Progress table: energy above the bulk and minimum direct gap of sheets that contain antimony

So far I have finished 13 sheets that contain antimony. The table shows their energy above the bulk and minimum direct gap, all calculated with PBE+D3(BJ) in GPAW.

| crystal | form | energy above the bulk (J/m²) | minimum direct gap (eV) |
|---|---|---|---|
| BiSbS3 | 3 layers | 0.35 | 0.52 |
| ScBi2SbTe4Se2 | single layer | 0.40 | 1.19 |
| Bi2Sb4Te3Se6 | 2 layers | 0.41 | 0.52 |
| BiSbSe3 | 3 layers | 0.42 | 0.27 |
| InBi2SbTe4S2 | 3 layers | 0.43 | 0.53 |
| Bi3SbTe5Se | 2 layers | 0.44 | 0.53 |
| ScBiSb2Te3Se3 | 2 layers | 0.46 | 0.56 |
| ScSb3Te5Se | single layer | 0.46 | 0.88 |
| InBiSb2Te6 | single layer | 0.46 | 0.84 |
| SbAsTeSe2 | 2 layers | 0.46 | 0.48 |
| Sb6Te6Se2S | 2 layers | 0.48 | 0.41 |
| Sb2As2Te3Se3 | 2 layers | 0.61 | 0.27 |
| SbP | single layer | 0.69 | 0.57 |

ScBiSb2Te3Se3 and SbP have nearly the same minimum direct gap (0.56 eV and 0.57 eV), yet their energy above the bulk differs clearly, at 0.46 J/m² against 0.69 J/m². Knowing the minimum direct gap of a crystal here tells me little about its energy above the bulk. For the 3 entries that contain scandium, I get a mean minimum direct gap of 0.88 eV. The other crystals give a mean of 0.49 eV.